# Data brief: minimum direct gaps of crystals that contain lutetium

Calculated values of minimum direct gaps are given for 13 crystals that contain lutetium. The calculations used AM05 in SIESTA. Structures come from an earlier relaxation with r2SCAN. Unlike the other columns, the mean atomic mass comes from the formula alone.

| crystal | structure | minimum direct gap (eV) | mean atomic mass (u) |
|---|---|---|---|
| LuScAl2O6 | P2_1/c | 3.0 | 37 |
| LuYSi2O7 | C2/m | 4.9 | 39 |
| LaLuAl2O6 | P4/mmm | 3.6 | 46 |
| Lu2Si2O7 | C2/m | 4.8 | 47 |
| Lu2YSc3O9 | P3m1 | 3.8 | 48 |
| LaLuMgO4 | Aem2 | 4.0 | 57 |
| La2LuAlO6 | P-6m2 | 3.5 | 58 |
| LaLuTaNbO8 | P2 | 3.7 | 60 |
| LuNbPb2O6 | P4/mmm | 0.5 | 78 |
| LuPb2SbO6 | P4/mmm | 0.3 | 81 |
| LuTaPb2O6 | P4/mmm | 1.1 | 87 |
| Lu2S3 | Pnma | 0.6 | 89 |
| LuAgSe2 | P2_12_12_1 | 1.2 | 110 |

On the whole, the minimum direct gap falls as the mean atomic mass rises. Compare LaLuMgO4 with LuScAl2O6: the mean atomic mass is 57 u against 37 u, so higher for LaLuMgO4, while the minimum direct gap of LaLuMgO4 is larger, 4.0 eV against 3.0 eV. The 3 crystals that contain lead have a mean minimum direct gap of 0.6 eV, against 3.3 eV for the others.